The table below lists the change in volume per atom, distance to the site's neighbours and maximum gap near the Fermi level of 10 bismuth-doped crystals, all calculated with HSE06 in the unnamed plane-wave code.

| crystal | crystal structure | defect | change in volume (%) | mean distance to neighbours (Å) | max. gap near the Fermi level (eV) |
|---|---|---|---|---|---|
| Al2O3 | R-3c | Bi-doped, cell of 70 atoms | 3.1 | 2.25 | 5.6 |
| HfO2 | P4_2/nmc | Bi-doped, cell of 48 atoms | 1.5 | 2.16 | 3.7 |
| Y2Si2O7 | P2_1/m | Bi-doped, cell of 44 atoms | 2.1 | 2.07 | 3.4 |
| PbTiO3 | P2_1/m | Bi-doped, cell of 30 atoms | 1.1 | 2.47 | 2.3 |
| In2O3 | R-3c | Bi-doped, cell of 40 atoms | 1.7 | 2.33 | 2.0 |
| GaN | wurtzite | Bi-doped, cell of 36 atoms | 3.6 | 2.27 | 1.7 |
| CaTiGeO5 | C2/c | Bi-doped, cell of 32 atoms | 2.7 | 2.07 | 1.5 |
| Pb7Se2S5 | P-1 | Bi-doped, cell of 28 atoms | -0.2 | 2.90 | 0.8 |
| BeAg2SnSe4 | I-4 | Bi-doped, cell of 32 atoms | 1.8 | 2.51 | 0.6 |
| Sn3Pb3Se5S | P3m1 | Bi-doped, cell of 48 atoms | -0.1 | 2.93 | 0.2 |

Of all the crystals here, Bi-doped Al2O3 has the largest maximum gap near the Fermi level, at 5.6 eV, and Bi-doped Sn3Pb3Se5S the smallest maximum gap near the Fermi level, at 0.2 eV. On the whole, crystals with a larger maximum gap near the Fermi level have a smaller distance to the site's neighbours, though the rule is not strict. The comparison of Bi-doped PbTiO3 with Bi-doped CaTiGeO5 goes against the trend. With 2.3 eV to 1.5 eV, Bi-doped PbTiO3 has the larger maximum gap near the Fermi level, but with 2.47 Å to 2.07 Å, its distance to the site's neighbours is the larger of the two. A further exception comes from Bi-doped Al2O3 and Bi-doped Y2Si2O7. The maximum gap near the Fermi level of Bi-doped Al2O3 is larger, 5.6 eV compared with 3.4 eV, but its distance to the site's neighbours of 2.25 Å is larger than the 2.07 Å found for Bi-doped Y2Si2O7. Among the 3 crystals that contain selenium, the mean maximum gap near the Fermi level comes to 0.5 eV, whereas the other crystals average 2.9 eV.